Computed mean nearest-neighbour distances in a set of crystals that contain tellurium

Calculations with PET-OMat-S+D3(BJ) in UPET gave the mean nearest-neighbour distances of 10 crystals that contain tellurium, which are collected in the table. Mean atomic masses follow from the formulas alone and are not part of the computed results.

| crystal | mean atomic mass (u) | mean nearest-neighbour distance (Å) |
|---|---|---|
| WMoTe2Se2 (Imm2) | 115.49 | 2.5928 |
| K2TeO3 (P-3) | 42.30 | 2.1729 |
| Ga2TeSe (R3m) | 86.50 | 2.5166 |
| SrTe2 (Pa-3) | 114.27 | 2.9583 |
| MgTe (P6_422) | 75.95 | 2.7984 |
| Cd5Te2Se3 (Imm2) | 105.42 | 2.6846 |
| K2Te (antifluorite) | 68.60 | 3.5012 |
| Hg3TeS2 (C2) | 132.25 | 2.4708 |
| In2TeS (P3m1) | 97.32 | 2.7018 |
| Sb8Te3Se9 (Pm) | 103.38 | 2.7226 |

Among these crystals the mean nearest-neighbour distance is largest for K2Te (3.5012 Å) and smallest for K2TeO3 (2.1729 Å). In this table the mean nearest-neighbour distance and the mean atomic mass show no clear relation. With a mean nearest-neighbour distance of 2.5166 Å, Ga2TeSe is close to Hg3TeS2 (2.4708 Å). The mean atomic mass of the two is nonetheless quite different, 86.50 u for Ga2TeSe and 132.25 u for Hg3TeS2.